Overview of the calculated mean nearest-neighbour distance, shear modulus and elastic constant C11 of crystals of space group P4/mmm that contain tungsten

The table lists the calculated mean nearest-neighbour distance, shear modulus and elastic constant C11 of 14 crystals of space group P4/mmm that contain tungsten. All values were obtained with SevenNet-l3i5 in SevenNet.

| crystal | mean nearest-neighbour distance (Å) | shear modulus (GPa) | C11 (GPa) |
|---|---|---|---|
| ReW3O12 | 1.9162 | 114 | 587.45 |
| WMoO6 | 1.9265 | 110 | 553.52 |
| Co7W | 2.5138 | 95 | 282.80 |
| CrW3O12 | 1.9090 | 93 | 430.06 |
| HfWCN | 2.1605 | 89 | 380.50 |
| Ba2TiWO6 | 2.1877 | 71 | 248.58 |
| Al8NiCuW2 | 2.5636 | 50 | 146.39 |
| ZrAl6W | 2.7372 | 44 | 166.45 |
| ZnAlW2 | 2.7379 | 43 | 325.23 |
| CoWSi4 | 2.4032 | 42 | 186.02 |
| CrAl5CuW | 2.6459 | 38 | 179.02 |
| TiAl6W | 2.6993 | 36 | 169.08 |
| Al6CuW | 2.7414 | 27 | 167.95 |
| BaCaW2S6 | 2.5735 | 24 | 160.00 |

- Where the shear modulus is higher, the mean nearest-neighbour distance is mostly smaller.
- One deviation from the trend is found when ZnAlW2 is compared with BaCaW2S6: with a higher shear modulus (43 GPa against 24 GPa), ZnAlW2 nevertheless has a mean nearest-neighbour distance that is larger (2.7379 Å against 2.5735 Å).
- Another deviation is observed for WMoO6 and CrW3O12. The higher shear modulus is obtained for WMoO6 (110 GPa, against 93 GPa for CrW3O12), but the mean nearest-neighbour distance of WMoO6, 1.9265 Å, is larger than the value of 1.9090 Å obtained for CrW3O12.
- The mean nearest-neighbour distance is largest for Al6CuW (2.7414 Å) and smallest for CrW3O12 (1.9090 Å).